## Computed minimum optical phonon frequency, maximum zone-centre phonon frequency without LO shift and volume per atom for a set of crystals of space group I4/mmm

The table below lists the minimum optical phonon frequency, maximum zone-centre phonon frequency without LO shift and volume per atom of 17 crystals of space group I4/mmm. All values were calculated with PBEsol in VASP.

```
crystal    min. optical phonon at Γ (cm⁻¹)  max. phonon at Γ, no LO shift (cm⁻¹)  volume per atom (Å³)
ZrH2                                  1070                                1306.0                 8.923
LaNi2B2C                               142                                1275.0                11.379
Y2Ti2S2O5                               73                                 868.4                14.547
Hf2TiN3                                125                                 633.5                10.784
K2HgO2                                  81                                 615.4                21.125
Y2In3N5                                 84                                 590.2                13.314
NbAl2                                  228                                 327.2                16.125
Sr2ZnAs2                                34                                 326.6                30.997
V3Ni2                                  115                                 315.8                11.745
FeNi2                                  183                                 295.6                10.634
Ba3SO2                                −109                                 283.4                25.495
ScAu2                                   98                                 219.5                17.826
NbPd3                                  155                                 210.3                14.948
Ta2Ru                                  149                                 204.2                16.210
SnPb2S3                                −45                                 199.8                25.006
YAu2                                    80                                 173.3                20.154
BaSrBi                                −102                                 111.3                39.893
```

- It can be seen that minimum optical phonon frequency and volume per atom mostly run in opposite directions: the crystals with a higher minimum optical phonon frequency usually have a smaller volume per atom.
- The trend does not hold everywhere. Compared with Hf2TiN3, NbAl2 has a higher minimum optical phonon frequency (228 cm⁻¹ against 125 cm⁻¹), but its volume per atom is larger (16.125 Å³ against 10.784 Å³).
- A further exception is found for ScAu2 and Y2Ti2S2O5. The higher minimum optical phonon frequency is held by ScAu2 (98 cm⁻¹ against 73 cm⁻¹), yet its volume per atom is larger: 17.826 Å³ compared with 14.547 Å³ for Y2Ti2S2O5.
- The table can be split into the 3 crystals that contain nickel and the rest. The mean volume per atom is 11.253 Å³ for the first group and 19.668 Å³ for the second.

A negative entry in this phonon table should be read as an imaginary frequency. When an imaginary frequency is found, the structure is taken to be unstable in this form.